## Results for volume per atom and density of crystals that contain lanthanum

The table lists the volume per atom and density of 14 crystals that contain lanthanum, as calculated with PET-MAD-S 1.6 in UPET.

| crystal | structure | volume per atom (Å³) | density (g/cm³) |
|---|---|---|---|
| LaTaN2O | Fmmm | 13.1 | 9.23 |
| La2TiO5 | Pnma | 15.5 | 5.44 |
| LaCo2Si2 | I4/mmm | 16.0 | 6.51 |
| La2C3 | I-43d | 17.0 | 6.13 |
| LaIr2Si2 | P4/nmm | 17.6 | 10.91 |
| LaCuSeO | P4/nmm | 18.1 | 6.82 |
| LaPt2GeAs | Pmm2 | 19.6 | 11.46 |
| La2AuSi3Ge3 | Amm2 | 21.8 | 6.56 |
| LaAl2 | cubic Laves | 22.6 | 4.72 |
| La2Be3As2P2 | Amm2 | 23.1 | 4.12 |
| La3AgAu3Sn4 | Cm | 25.2 | 9.54 |
| La2Au2SnAs | P-6m2 | 25.4 | 9.43 |
| La5Si3 | I4/mcm | 27.4 | 5.89 |
| LaNbSe4 | I4_1/a | 28.5 | 5.31 |

In this set, the volume per atom and the density appear to be unrelated. For each crystal, the density is calculated by dividing the mean atomic mass, in u, by the volume per atom, in Å³, and multiplying by 1.6605 to obtain g/cm³. For the 3 entries that contain oxygen, the mean volume per atom comes to 15.6 Å³. The other entries give a mean of 22.2 Å³. Of all entries, LaNbSe4 has the largest volume per atom, at 28.5 Å³, while LaTaN2O has the smallest, at 13.1 Å³.